Calculated minimum direct gap, surface energy and electron affinity of films with (100) faces that contain oxygen

I calculated the minimum direct gap, surface energy and electron affinity for 12 films with (100) faces that contain oxygen with r2SCAN, using the unnamed plane-wave code, and list the results below.

| crystal | crystal structure | film | minimum direct gap (eV) | surface energy (J/m²) | electron affinity (eV) |
|---|---|---|---|---|---|
| HfGeO4(100) | Cmmm | 9.9 Å | 1.2 | 1.2 | 6.7 |
| SrHfO3(100) | Pnma | 11.6 Å | 4.2 | 1.4 | 1.8 |
| TaVO5(100) | Pmn2_1 | 5.6 Å | 2.1 | 0.6 | 4.7 |
| SrZrTiPbO6(100) | I-4 | 11.4 Å | 2.9 | 1.1 | 3.2 |
| TiSiO4(100) | Cmmm | 9.4 Å | 1.1 | 1.0 | 6.7 |
| ZrTiO4(100) | Pmma | 3.9 Å | 3.6 | 0.8 | 4.1 |
| ZrO2(100) | P2_1/c | 15.2 Å | 4.0 | 1.7 | 3.6 |
| GaInO3(100) | C2/m | 19.1 Å | 2.5 | 0.6 | 4.5 |
| Ba2ZrO4(100) | I4/mmm | 4.2 Å | 3.3 | 0.8 | 0.7 |
| AlGaO3(100) | C2/m | 17.9 Å | 4.2 | 0.6 | 3.3 |
| TeO2(100) | P2_12_12_1 | 6.4 Å | 3.0 | 0.6 | 3.7 |
| NbGaO4(100) | I-4m2 | 7.6 Å | 3.6 | 0.7 | 4.1 |

As a rule, a larger minimum direct gap goes with a smaller electron affinity here, with some exceptions. The tendency does not hold for ZrTiO4(100) and SrZrTiPbO6(100). Although ZrTiO4(100) has the larger minimum direct gap, 3.6 eV compared with 2.9 eV, its electron affinity of 4.1 eV is larger than the 3.2 eV of SrZrTiPbO6(100).